For 9 point defects in crystals that contain barium, the gap between filled and empty levels, change in volume per atom and distance to the site's neighbours below were computed with PBE using the unnamed plane-wave code.

```
crystal       crystal structure                      defect  gap between filled and empty levels (eV)  change in volume (%)  mean distance to neighbours (Å)
Ba2NaCu2AgO4                P-1  Pd-doped, cell of 30 atoms                                      0.04                   1.0                             1.98
Ba2SrTi3O9                 Pmm2                    8.33% Ta                                      0.00                   0.0                             1.98
Ba2TiSnO6                  Pmm2   F-doped, cell of 40 atoms                                      0.00                   0.7                             2.25
Ba2ZrSnO6                 Fm-3m  Cl-doped, cell of 40 atoms                                      0.00                   4.8                             2.42
Ba2Sr2RuMoO8               Amm2  Ca-doped, cell of 42 atoms                                      0.18                  -0.5                             2.69
BaSrHfTiO6                F-43m  La-doped, cell of 40 atoms                                      0.00                  -0.6                             2.79
BaSrIn2O5                    Cc  Pb-doped, cell of 36 atoms                                      1.31                  -0.4                             2.80
Ba2ZrHfO6                P4/mmm  Cd-doped, cell of 40 atoms                                      2.44                  -0.2                             2.93
BaIF                     P4/nmm  Br-doped, cell of 24 atoms                                      4.10                  -1.6                             4.00
```

Mean gap between filled and empty levels: 0.00 eV for the 3 crystals that contain titanium, 1.34 eV for the rest. Crystals with a larger distance to the site's neighbours mostly have a larger gap between filled and empty levels as well. The trend fails for Cl-doped Ba2ZrSnO6 against Pd-doped Ba2NaCu2AgO4. With the larger distance to the site's neighbours (2.42 Å against 1.98 Å), Cl-doped Ba2ZrSnO6 has the smaller gap between filled and empty levels (0.00 eV against 0.04 eV).